Calculated minimum direct gap, effective hole mass and effective electron mass of crystals of three elements

Calculated values (PBE+D3(BJ), GPAW 26.7.0) of the minimum direct gap, effective hole mass and effective electron mass are listed for 16 crystals of three elements.

```
crystal          minimum direct gap (eV)  hole mass (mₑ)  electron mass (mₑ)
Na3HI2 (P4/mmm)                      3.9             1.4               0.634
Sn4Se5S3 (Pm)                        0.8             0.7               0.294
AlPSe4 (I222)                        1.2             1.2               0.626
ZrZnI6 (R3)                          1.5             0.7               0.637
PtSn3S8 (C2/m)                       1.1             0.7               0.544
BiSCl (Pnma)                         1.9             0.7               0.792
Cu2WS4 (I-42m)                       1.7             0.9               1.200
TiPb9O11 (P4)                        1.9             1.6               0.453
Sn5SeS9 (P3m1)                       1.2             0.5               0.386
CdSnS2 (R3m)                         0.7             0.4               0.576
Ga3As2P (Cm)                         0.8             0.1               0.055
MgAl2C2 (P-3m1)                      3.0             0.6               0.361
Bi2TeSe2 (R-3m)                      0.5             0.1               0.119
ZrHf2S6 (P-3m1)                      1.4             0.6               0.605
ZnSnS3 (P3m1)                        0.9             0.4               0.404
Bi2I3Br3 (Cm)                        2.3             0.8               0.447
```

The effective hole mass tends to be larger where the minimum direct gap is larger. MgAl2C2 and AlPSe4 go against this. MgAl2C2 has the larger minimum direct gap (3.0 eV against 1.2 eV), yet its effective hole mass is smaller: 0.6 mₑ against 1.2 mₑ. Likewise, Sn5SeS9 has a larger minimum direct gap than Sn4Se5S3 (1.2 eV compared with 0.8 eV), whereas its effective hole mass is smaller (0.5 mₑ compared with 0.7 mₑ). Range of the minimum direct gap: from 0.5 eV for Bi2TeSe2 to 3.9 eV for Na3HI2. Of the crystals, 3 contain iodine. Their mean minimum direct gap is 2.6 eV, against 1.3 eV for the others.